## Crystals of three elements: maximum atomic spin moment, degree of spin polarisation near the Fermi level and density of states near the Fermi level

Here we have 15 crystals of three elements. For each one, the maximum atomic spin moment, degree of spin polarisation near the Fermi level and density of states near the Fermi level were calculated with WC in PySCF. The structures were relaxed beforehand. That was done with PBEsol.

| crystal | max. spin moment of an atom (μB) | degree of spin polarisation (%) | DOS within 0.2 eV of the Fermi level (states/eV per atom) |
|---|---|---|---|
| Gd3InN (Pm-3m) | 7.255 | 19 | 0.352 |
| PrCdAu2 (Heusler) | 2.429 | 84 | 3.404 |
| KPrH2 (P-3m1) | 2.551 | 30 | 0.615 |
| PrCdHg2 (Heusler) | 2.466 | 92 | 3.988 |
| GdRu2Ge2 (I4/mmm) | 7.187 | 3 | 0.537 |
| SmCuSn (P6_3mc) | 5.738 | 59 | 1.849 |
| Fe2CoNi (Pmmm) | 2.688 | 60 | 0.945 |
| MnGaPd2 (Heusler) | 4.155 | 19 | 0.463 |
| NdAuSn (P6_3mc) | 3.616 | 64 | 1.833 |
| LiGdAg2 (P4/mmm) | 7.520 | 16 | 0.562 |
| NdAgSn (P6_3mc) | 3.653 | 61 | 1.953 |
| GdYN2 (P4/mmm) | 7.054 | 65 | 0.034 |
| KSmO2 (P6_3/mmc) | 5.306 | 100 | 1.086 |
| PrTl2Cd (Heusler) | 2.601 | 91 | 3.943 |
| VCrBi2 (P-3m1) | 3.451 | 64 | 0.790 |

PrCdHg2 has the highest density of states near the Fermi level here, 3.988 states/eV per atom. GdYN2 has the lowest, 0.034 states/eV per atom. Now compare the density of states near the Fermi level with the maximum atomic spin moment. Crystals whose density of states near the Fermi level is higher mostly have a smaller maximum atomic spin moment. This is a tendency, not a strict rule. SmCuSn and KPrH2 break the pattern. The density of states near the Fermi level of SmCuSn is higher: 1.849 states/eV per atom against 0.615 states/eV per atom. But its maximum atomic spin moment is larger: 5.738 μB against 2.551 μB.